Calculated density, formation energy and mean nearest-neighbour distance for crystals that contain gallium

The density, formation energy and mean nearest-neighbour distance tabulated here were calculated for 12 crystals that contain gallium. The calculations used PET-OMat-S and were run in UPET. Unlike the other columns, the mean atomic mass is taken from the formula rather than from the calculations.

| crystal | structure | mean atomic mass (u) | density (g/cm³) | formation energy (eV/atom) | mean nearest-neighbour distance (Å) |
|---|---|---|---|---|---|
| Ga4AsN3 | Cm | 49.48 | 5.7 | -0.185 | 2.05 |
| Mn2GaCo4Si | P4/nmm | 55.43 | 8.1 | -0.358 | 2.44 |
| Ga3B2As5 | R3m | 60.54 | 5.1 | -0.011 | 2.26 |
| YGa6 | Pm-3m | 72.46 | 4.0 | 0.450 | 2.60 |
| Ga3In2As3P2 | Imm2 | 72.55 | 4.9 | -0.287 | 2.49 |
| Ga5InSb3P3 | Pm | 76.80 | 4.9 | -0.214 | 2.48 |
| LaGa5Co | P4/mmm | 78.07 | 6.8 | -0.428 | 2.68 |
| GaIn2SbP2 | P3m1 | 80.51 | 4.8 | -0.142 | 2.54 |
| ZrHfGa6 | I4mm | 86.01 | 8.2 | -0.418 | 2.81 |
| Ga3InBSb5 | R3m | 94.36 | 5.4 | 0.097 | 2.59 |
| Ga2InSb2As | P3m1 | 95.45 | 5.3 | -0.126 | 2.67 |
| GaIn4Sb3As2 | Cm | 104.41 | 5.4 | -0.159 | 2.68 |

As a rule, though not without exceptions, the crystals with a larger mean nearest-neighbour distance are also those with a higher mean atomic mass. One departure from the trend involves LaGa5Co and Ga3InBSb5. The mean nearest-neighbour distance is 2.68 Å for LaGa5Co and 2.59 Å for Ga3InBSb5, whereas the mean atomic mass is 78.07 u and 94.36 u respectively, so the mean atomic mass of LaGa5Co is lower despite its larger mean nearest-neighbour distance. The largest mean nearest-neighbour distance in the table belongs to ZrHfGa6 (2.81 Å). The smallest mean nearest-neighbour distance belongs to Ga4AsN3 (2.05 Å).